**Films with (010) faces: density of states near the Fermi level and work function**

The values of density of states near the Fermi level and work function shown here for 11 films with (010) faces were obtained from calculations with PBE, run in VASP. The crystal structures used here had been relaxed beforehand with PBEsol.

```
crystal	crystal structure	film	DOS within 0.2 eV of the Fermi level (states/eV per atom)	work function (eV)
BaSr2La(010)	–	13 Å, La at the surface	1.59	2.69
ScCu(010)	Cmcm	19.8 Å	0.90	3.46
HfTi3N2(010)	Amm2	3.5 Å	0.82	3.75
ZrTiSi2(010)	P2_1/m	3.7 Å	0.72	3.99
TaWSi2Ge2(010)	Amm2	7.0 Å	0.68	4.25
Ga(010)	Cmce	7.6 Å	0.41	4.37
TaW3Si8(010)	Cmmm	11.8 Å	0.43	4.42
Ni2SiGe(010)	P2_1/m	6.8 Å	0.43	4.68
TaNb(010)	Cmmm	7.0 Å	1.30	4.70
AuSe(010)	C2/m	7.5 Å	0.25	4.89
MoSi2C3(010)	Imm2	19.2 Å	0.40	5.14
```

Of all the entries, BaSr2La(010) reaches the highest density of states near the Fermi level and AuSe(010) the lowest, with 1.59 states/eV per atom and 0.25 states/eV per atom respectively. In most pairs of crystals, the one with the larger work function has the lower density of states near the Fermi level. A departure from this pattern is seen for TaNb(010) and TaWSi2Ge2(010). Their work functions are 4.70 eV and 4.25 eV, so TaNb(010) has the larger work function, but the densities of states near the Fermi level are 1.30 states/eV per atom and 0.68 states/eV per atom, so the density of states near the Fermi level of TaNb(010) is higher. With work functions of 4.68 eV and 4.70 eV, Ni2SiGe(010) and TaNb(010) are almost alike in this respect, but the density of states near the Fermi level is 0.43 states/eV per atom for Ni2SiGe(010) and 1.30 states/eV per atom for TaNb(010).